The band gap, net spin moment per atom and formation energy of crystals of space group I-42m

Collected here are the band gap, net spin moment per atom and formation energy of 9 crystals of space group I-42m, as obtained from PBEsol calculations in GPAW 26.7.0. The mean atomic mass follows from the chemical formula alone and is not a result of the calculations.

\begin{tabular}{lrrrr}
\hline
crystal & mean atomic mass (u) & band gap (eV) & net moment per atom (μB) & formation energy (eV/atom) \\
\hline
Li2MnSnS4 & 39 & 0.61 & 0.62 & -0.8113 \\
MnAg2GeSe4 & 82 & 0.00 & 0.62 & -0.0449 \\
Tl2NiSnTe4 & 137 & 0.00 & 0.07 & -0.0841 \\
MnFeCo6Ni6Pt2 & 75 & 0.00 & 1.18 & -0.0133 \\
MnIn2PbTe4 & 125 & 0.00 & 0.00 & -0.0894 \\
Ti6NbCo16Mo & 59 & 0.00 & 0.17 & -0.2786 \\
FeCu2SnS4 & 54 & 0.00 & 0.47 & -0.3618 \\
MnAg2SnS4 & 65 & 0.00 & 0.62 & -0.3029 \\
MnIn2AgS4 & 65 & 0.00 & 0.52 & -0.4016 \\
\hline
\end{tabular}

In most cases, a crystal with a higher formation energy also has a higher mean atomic mass. For MnFeCo6Ni6Pt2 and Tl2NiSnTe4 the tendency does not hold. With −0.0133 eV/atom, the formation energy of MnFeCo6Ni6Pt2 is higher than the −0.0841 eV/atom of Tl2NiSnTe4, yet its mean atomic mass, 75 u, is lower than 137 u. Of all the entries, MnFeCo6Ni6Pt2 reaches the highest formation energy and Li2MnSnS4 the lowest formation energy, at −0.0133 eV/atom and −0.8113 eV/atom respectively. Averaged over the 4 crystals that contain sulfur, the formation energy is −0.4694 eV/atom. For the remaining crystals the mean is −0.1021 eV/atom.